The table lists the formation energy, mean nearest-neighbour distance and density of 6 crystals of space group C2/c. All values were calculated with PET-OMat-S+D3(BJ) in UPET 0.3.1.

| crystal | formation energy (eV/atom) | mean nearest-neighbour distance (Å) | density (g/cm³) |
|---|---|---|---|
| TiCl4 | −1.84 | 2.254 | 2.5 |
| HfCl4 | −2.14 | 2.377 | 3.9 |
| ZrCl4 | −2.11 | 2.396 | 2.8 |
| SnCl4 | −1.22 | 2.412 | 3.2 |
| TiIrBr6 | −1.01 | 2.510 | 5.7 |
| CsGaS2 | −1.16 | 2.626 | 3.6 |

On the whole, the formation energy is higher in crystals whose mean nearest-neighbour distance is larger. The trend is not without exceptions. One exception is HfCl4 compared with TiCl4: HfCl4 has the larger mean nearest-neighbour distance of the two (2.377 Å against 2.254 Å), yet its formation energy is lower (−2.14 eV/atom against −1.84 eV/atom).